The table lists the band gap and electron affinity of 6 films with (110) faces that contain tellurium. All values were calculated with PBE in CP2K 2026.2.

| crystal | crystal structure | film | band gap (eV) | electron affinity (eV) |
|---|---|---|---|---|
| Zn2TeS(110) | – | 9 Å, S at the surface | 1.073 | 4.427 |
| Sb4Te3Se3(110) | C2/m | 7.0 Å | 0.816 | 4.222 |
| Zn2TeSe(110) | – | 9 Å, Se at the surface | 1.324 | 4.117 |
| ZrGeTe4(110) | Cmc2_1 | 3.8 Å | 1.156 | 3.828 |
| LiInTe2(110) | I-42d | 13.8 Å | 1.583 | 3.651 |
| ZnTe(110) | – | 9 Å, Te at the surface | 1.747 | 3.466 |

A larger band gap usually goes with a smaller electron affinity in this table. Zn2TeS(110) goes against this. Its band gap is larger than that of Sb4Te3Se3(110) (1.073 eV against 0.816 eV). Yet its electron affinity is larger (4.427 eV against 4.222 eV). Top of the range in band gap: ZnTe(110), 1.747 eV. Bottom: Sb4Te3Se3(110), 0.816 eV.